### Crystals of three elements: mean nearest-neighbour distance, density and band gap

The following table collects calculated mean nearest-neighbour distance, density and band gap for 14 crystals of three elements. We obtain them with r2SCAN+D3(BJ) in GPAW 26.7.0. The mean atomic mass in the table follows from the formula rather than from the calculations.

```
crystal,structure,mean nearest-neighbour distance (Å),mean atomic mass (u),density (g/cm³),band gap (eV)
Bi2TeSe2,R-3m,2.9407,140.7,7.61,0.98
Ga2HgTe4,I-4,2.6540,121.5,6.34,1.22
TaPtSe4,P-3m1,2.5502,115.3,8.65,0.00
InCuI4,C2/m,2.8716,114.3,5.65,0.26
CuAu2Ge3,P-3m1,2.5747,112.6,10.50,0.00
Sb8TeSe3,P3m1,2.8901,111.5,6.46,0.00
SnTeSe,P6_3mc,2.9081,108.4,6.52,0.00
Ga2HgSe4,I-4,2.4539,93.7,6.06,1.48
InCuBr4,C2/m,2.6566,83.0,5.16,0.70
As4SeS,Pc,2.3524,68.5,5.16,0.00
ZrHfS4,P2/m,2.5442,66.3,4.90,1.21
Zn2BrCl3,P3m1,2.4858,52.8,4.01,3.97
Al3AsP2,P3m1,2.3763,36.3,2.86,1.69
AlB7P8,P-6m2,1.8834,21.9,2.14,0.34
```

Of all entries, Bi2TeSe2 has the largest mean nearest-neighbour distance, at 2.9407 Å, and AlB7P8 the smallest mean nearest-neighbour distance, at 1.8834 Å. As a rule, the mean nearest-neighbour distance is larger where the mean atomic mass is higher. The tendency does not hold for Ga2HgTe4 and SnTeSe. Although Ga2HgTe4 has a higher mean atomic mass (121.5 u against 108.4 u), its mean nearest-neighbour distance is smaller than that of SnTeSe (2.6540 Å against 2.9081 Å).